## Computed volume per atom and lattice parameter c of crystals of space group R-3c that contain selenium

The table lists 6 crystals of space group R-3c that contain selenium. For each one it gives the volume per atom and lattice parameter c. All values were calculated with PBE in GPAW.

```
crystal  volume per atom (Å³)  c (Å)
Al2Se3                  21.06  17.47
Ga2Se3                  22.33  17.83
Ag3BSe3                 24.15  20.11
Sc2Se3                  24.49  18.55
In2Se3                  26.58  18.80
Y2Se3                   29.03  19.44
```

- At the top for volume per atom stands Y2Se3, with 29.03 Å³. At the bottom stands Al2Se3, with 21.06 Å³.
- The lattice parameter c and the volume per atom tend to rise together. Where the lattice parameter c is larger, the volume per atom is usually larger too.
- The tendency does not hold for Ag3BSe3 and In2Se3. With 20.11 Å against 18.80 Å, Ag3BSe3 has the larger lattice parameter c, but with 24.15 Å³ against 26.58 Å³, its volume per atom is smaller.
- The volume per atom climbs steadily in the series Al2Se3 21.06 Å³, Ga2Se3 22.33 Å³, In2Se3 26.58 Å³. Each step replaces one element with the next one down the same group.